**Crystals of four elements: calculated minimum optical phonon frequency and density**

For 6 crystals of four elements, the minimum optical phonon frequency and density were calculated in SevenNet at the SevenNet-0 level and are listed below.

| crystal | min. optical phonon at Γ (cm⁻¹) | density (g/cm³) |
|---|---|---|
| Rb2SnPbF6 (P4/mmm) | -162.3 | 4.55 |
| Ti2NbVO8 (Pmmm) | -160.6 | 4.57 |
| BaCa2Ti3O9 (Cmmm) | -161.3 | 4.58 |
| RbInCuN2 (P-4m2) | -111.0 | 4.92 |
| MgHfTiO5 (Amm2) | 72.9 | 5.44 |
| ZrHfNb2W2 (Imm2) | 29.5 | 11.67 |

Where density is higher, minimum optical phonon frequency is usually higher too. Compare BaCa2Ti3O9 with Ti2NbVO8. The density of BaCa2Ti3O9 is higher (4.58 g/cm³ against 4.57 g/cm³), yet its minimum optical phonon frequency (-161.3 cm⁻¹) is lower than that of Ti2NbVO8 (-160.6 cm⁻¹). Density ranges from 4.55 g/cm³ for Rb2SnPbF6 up to 11.67 g/cm³ for ZrHfNb2W2. Imaginary phonon frequencies are reported in this table as negative values. A structure with one or more of them is not stable in this form.